For 11 crystals of three elements I computed the density and volume per atom using SevenNet-l3i5 as implemented in SevenNet 0.13.0. The values are collected below. The mean atomic mass is not a result of the calculations. It follows directly from the formula.

```
crystal          structure  mean atomic mass (u)  density (g/cm³)  volume per atom (Å³)
GaBO3                 R-3c                  25.7              4.8                 8.908
BeSiP2                 R3m                  24.8              2.5                16.710
Ag7AuSn               Imm2                 119.0             10.6                18.713
Sc6FeTe2             P-62m                  64.5              4.9                21.796
LaH2F               P6/mmm                  40.0              4.0                16.727
Mg3ZnTe4             P-43m                  81.1              4.0                33.378
V3Al3N8                P-6                  24.7              3.2                12.757
Gd2SeO2              P-3m1                  85.1              7.7                18.303
CaZrO3    cubic perovskite                  35.9              4.1                14.426
Al4CuRu             P4/mmm                  45.4              4.5                16.750
Mn2RuSi              F-43m                  59.8              8.2                12.152
```

In this set the volume per atom is smallest for GaBO3 (8.908 Å³) and largest for Mg3ZnTe4 (33.378 Å³). Where the mean atomic mass is higher, the volume per atom tends to be larger too, with some exceptions. Mn2RuSi does not fit this: its mean atomic mass is higher than that of BeSiP2 (59.8 u against 24.8 u), yet its volume per atom is smaller (12.152 Å³ against 16.710 Å³).